Results for crystals that contain germanium: shear modulus and volume per atom

The table lists shear modulus and volume per atom for 11 crystals that contain germanium, calculated with SevenNet-0 in SevenNet 0.13.0. Only the mean atomic mass is not a calculated quantity, as it is set by the formula.

| crystal | structure | mean atomic mass (u) | shear modulus (GPa) | volume per atom (Å³) |
|---|---|---|---|---|
| GeO2 | C2/m | 34.88 | 79.0 | 10.3 |
| ZrGe2O6 | P-31m | 36.94 | 100.2 | 10.8 |
| CaGeS2 | R-3m | 44.21 | 32.5 | 21.8 |
| Ge2SnN4 | Cc | 45.71 | 60.4 | 12.9 |
| Ba2ReGeO6 | P-3m1 | 62.95 | 14.1 | 14.9 |
| Co3IrSi3Ge | Pm | 65.74 | 61.5 | 12.7 |
| CoGe | CsCl type | 65.78 | 19.0 | 12.4 |
| CoGe | P2_13 | 65.78 | 43.8 | 12.6 |
| GeSn6C5 | P3m1 | 70.41 | 44.7 | 18.1 |
| NiPt5Si5Ge | Pm | 103.93 | 17.0 | 14.7 |
| AuGe2Pb2 | Aea2 | 151.33 | 6.1 | 24.9 |

The shear modulus spans from 6.1 GPa for AuGe2Pb2 to 100.2 GPa for ZrGe2O6. Broadly, a crystal with a higher mean atomic mass has a lower shear modulus. One case against the tendency is GeSn6C5 versus Ba2ReGeO6: mean atomic mass 70.41 u against 62.95 u, but shear modulus 44.7 GPa against 14.1 GPa, so the shear modulus of GeSn6C5 is higher. For the 3 entries that contain oxygen, the mean shear modulus comes to 64.4 GPa, compared with 35.6 GPa for the rest. The mean atomic mass of Co3IrSi3Ge (65.74 u) is close to that of CoGe (CsCl type) (65.78 u), while the shear moduli differ clearly (61.5 GPa and 19.0 GPa).